**Data on density, formation energy and volume per atom for crystals of four elements**

The table below holds the density, formation energy and volume per atom of 12 crystals of four elements, obtained from SevenNet-l3i5 calculations performed in SevenNet. Mean atomic masses follow from the composition and are not outputs of the calculations.

| crystal | structure | density (g/cm³) | formation energy (eV/atom) | mean atomic mass (u) | volume per atom (Å³) |
|---|---|---|---|---|---|
| Sc3Ti2N3O4 | I-4m2 | 4.075 | -2.20 | 28 | 11.430 |
| MgSc6HfO12 | C2 | 3.873 | -3.28 | 33 | 14.247 |
| Y2AlGaN4 | Pm | 4.614 | -1.11 | 41 | 14.870 |
| HfCr2CN2 | P3m1 | 9.029 | -0.63 | 54 | 9.886 |
| MgHf2ZnO6 | R3 | 7.613 | -2.89 | 54 | 11.836 |
| K2Nb2Se3O3 | R3m | 4.567 | -1.48 | 55 | 19.960 |
| Ti2VWSi4 | Pmm2 | 6.314 | -0.41 | 55 | 14.559 |
| NiCuSeS | P3m1 | 5.533 | -0.19 | 58 | 17.502 |
| TiAlNiRu | P4mm | 7.180 | -0.64 | 59 | 13.565 |
| SrCdPb2S6 | I-42m | 4.776 | -0.44 | 81 | 28.054 |
| Cu2Pt2Te3S | I4/mmm | 9.712 | 0.02 | 117 | 19.922 |
| SnPbTeSe | R3m | 7.053 | -0.42 | 133 | 31.343 |

A higher formation energy mostly goes with a higher mean atomic mass. The trend does not hold for Ti2VWSi4 and TiAlNiRu. Although the formation energy of Ti2VWSi4 is higher (-0.41 eV/atom versus -0.64 eV/atom), its mean atomic mass, 55 u, is lower than that of TiAlNiRu, 59 u. For the 4 crystals that contain oxygen, the formation energy averages -2.46 eV/atom, compared with -0.48 eV/atom for the rest.